### Computed density of states near the Fermi level and work function for a set of films that contain germanium

Values of density of states near the Fermi level and work function are given for 12 films that contain germanium. They were obtained from r2SCAN calculations run in VASP 6.6.1. Structures: relaxed with PBE prior to these calculations.

```
crystal,crystal structure,film,DOS within 0.2 eV of the Fermi level (states/eV per atom),work function (eV)
YPdGe(110),half-Heusler,6.8 Å,0.630,3.5
TiTaSiGe(100),Pmmn,3.6 Å,0.713,4.0
HfTiSi2Ge2(100),C2,6.6 Å,0.541,4.2
NiRuGe2(100),P2_1,4.8 Å,0.411,4.5
MnGaGe(100),P4/nmm,5.9 Å,0.421,4.5
MnAlGe(100),–,"10 Å, Mn at the surface",0.392,4.6
TiMoSi2Ge2(110),F222,4.2 Å,0.498,4.7
TiSiGe(110),F222,6.4 Å,0.429,4.7
Ni2SiGe(110),Pmm2,9.1 Å,0.272,4.7
NiGe(100),–,"8 Å, Ge at the surface",0.547,4.7
GeSb2Se4(10-11),R-3m,3.5 Å,0.359,4.9
Ni2PtGe3(010),–,"10 Å, Pt at the surface",0.333,5.0
```

TiTaSiGe(100) has the highest density of states near the Fermi level in the table, 0.713 states/eV per atom. The lowest is that of Ni2SiGe(110), 0.272 states/eV per atom. Crystals with a higher density of states near the Fermi level tend to have a smaller work function. An exception is NiGe(100): its density of states near the Fermi level is higher than that of NiRuGe2(100) (0.547 states/eV per atom against 0.411 states/eV per atom), yet its work function is larger (4.7 eV against 4.5 eV). The tendency also fails for TiMoSi2Ge2(110) relative to MnAlGe(100). With a higher density of states near the Fermi level (0.498 states/eV per atom against 0.392 states/eV per atom), TiMoSi2Ge2(110) has a work function of 4.7 eV, which is larger than the 4.6 eV of MnAlGe(100).